**Table of volume per atom and maximum zone-centre phonon frequency without LO shift: crystals that contain zirconium**

Calculated values of volume per atom and maximum zone-centre phonon frequency without LO shift follow for 13 crystals that contain zirconium. Method: PBE+D3(BJ). Program: the unnamed code. The mean atomic mass comes from the formula, not from the calculations.

| crystal | structure | volume per atom (Å³) | mean atomic mass (u) | max. phonon at Γ, no LO shift (cm⁻¹) |
|---|---|---|---|---|
| ZrI5 | Cmcm | 36.7 | 121 | 199.85 |
| ZrHfCl8 | P2 | 27.7 | 55 | 391.40 |
| ZrSnSe4 | C2/m | 25.2 | 88 | 243.62 |
| ZrHfSe4 | C2/m | 24.3 | 98 | 237.01 |
| ZrPtSe4 | P2/c | 22.5 | 100 | 258.54 |
| ZrSnS4 | P2/m | 22.3 | 56 | 327.95 |
| ZrPtSe4 | P2/m | 22.2 | 100 | 241.06 |
| ZrHfS4 | P2/m | 21.7 | 66 | 326.59 |
| ZrGeTe | P4/nmm | 21.1 | 97 | 243.88 |
| ZrPbN2 | P3m1 | 19.6 | 82 | 698.43 |
| ZrP5 | Cmcm | 16.2 | 41 | 502.96 |
| ZrHfF8 | C222 | 12.6 | 42 | 543.87 |
| ZrHfF8 | P2 | 12.6 | 42 | 543.88 |

The maximum zone-centre phonon frequency without LO shift ranges from 199.85 cm⁻¹ for ZrI5 to 698.43 cm⁻¹ for ZrPbN2. As a rule, though with exceptions, a crystal with a higher mean atomic mass here has a lower maximum zone-centre phonon frequency without LO shift. One exception: ZrPbN2 has a higher mean atomic mass than ZrHfCl8, 82 u against 55 u, but a higher maximum zone-centre phonon frequency without LO shift, 698.43 cm⁻¹ against 391.40 cm⁻¹. Taking the 4 crystals that contain selenium, the maximum zone-centre phonon frequency without LO shift averages 245.06 cm⁻¹, against 419.87 cm⁻¹ for the remainder.